Crystals of space group P4/mmm: elastic constant C11, mean nearest-neighbour distance and elastic constant C12

We list below the elastic constant C11, mean nearest-neighbour distance and elastic constant C12 of 17 crystals of space group P4/mmm. None of these numbers is measured: all come from r2SCAN calculations run in the unnamed plane-wave code.

| crystal | C11 (GPa) | mean nearest-neighbour distance (Å) | C12 (GPa) |
|---|---|---|---|
| Sc3GaN4 | 433.0 | 2.17 | 66 |
| Ta3NbC4 | 611.8 | 2.22 | 255 |
| Zr2HfTiN4 | 588.2 | 2.25 | 114 |
| YScN2 | 376.7 | 2.35 | 84 |
| GaRh5P | 325.5 | 2.46 | 188 |
| ZrHfSiB | 228.6 | 2.56 | 140 |
| Mg5ZnS6 | 159.6 | 2.57 | 38 |
| NiAgRu2 | 330.4 | 2.59 | 210 |
| Ti2CuRu | 291.2 | 2.65 | 140 |
| TiCu | 113.0 | 2.69 | 152 |
| CoNiSn2 | 170.6 | 2.70 | 124 |
| AgIr2W | 432.2 | 2.71 | 124 |
| Ta2Al5Rh | 236.6 | 2.72 | 143 |
| In4CuPd | 121.9 | 2.74 | 53 |
| Al3Ag | 186.4 | 2.84 | 57 |
| BaSrSbCl | 56.8 | 3.33 | 26 |
| RbKBr2 | 41.0 | 3.49 | 6 |

The mean nearest-neighbour distance ranges from 2.17 Å for Sc3GaN4 up to 3.49 Å for RbKBr2. If we compare two crystals, the one with the higher elastic constant C11 will in most cases have the smaller mean nearest-neighbour distance. AgIr2W and ZrHfSiB go against the tendency. Although the elastic constant C11 of AgIr2W is higher (432.2 GPa versus 228.6 GPa), its mean nearest-neighbour distance is larger than that of ZrHfSiB (2.71 Å versus 2.56 Å). A similar elastic constant C11 does not guarantee a similar mean nearest-neighbour distance. Sc3GaN4 has 433.0 GPa and AgIr2W has 432.2 GPa, but their mean nearest-neighbour distances are 2.17 Å and 2.71 Å.